Scope: 15 crystals of space group P-42m. Quantities: lattice parameter c and birefringence. Method: PBEsol, run in VASP.

| crystal | c (Å) | birefringence, extraordinary less ordinary index |
|---|---|---|
| Li2NbAgS4 | 5.8068 | 0.2986 |
| ZnGa2S4 | 5.3181 | -0.0161 |
| Zr3HfO8 | 5.1644 | -0.1200 |
| ZrHf3O8 | 5.1422 | -0.1100 |
| ZrTi3O8 | 5.1198 | -0.3257 |
| HfTi3O8 | 5.0914 | -0.3158 |
| ZrHf2TiO8 | 5.0368 | 0.0000 |
| ScAl2InN4 | 4.7469 | 0.0609 |
| YAl2GaN4 | 4.6785 | 0.0345 |
| ScAl2GaN4 | 4.5634 | 0.0148 |
| ScAlGa2N4 | 4.5156 | -0.0219 |
| ScGaB2N4 | 4.4570 | 0.2752 |
| AlGa2BN4 | 4.2364 | 0.0302 |
| AlGaB2N4 | 4.1806 | 0.0482 |
| ScAl2BN4 | 4.1682 | -0.0710 |

The lattice parameter c does not follow the birefringence in any clear way here. The 3 crystals that contain titanium have a mean birefringence of -0.2138. The others average 0.0353.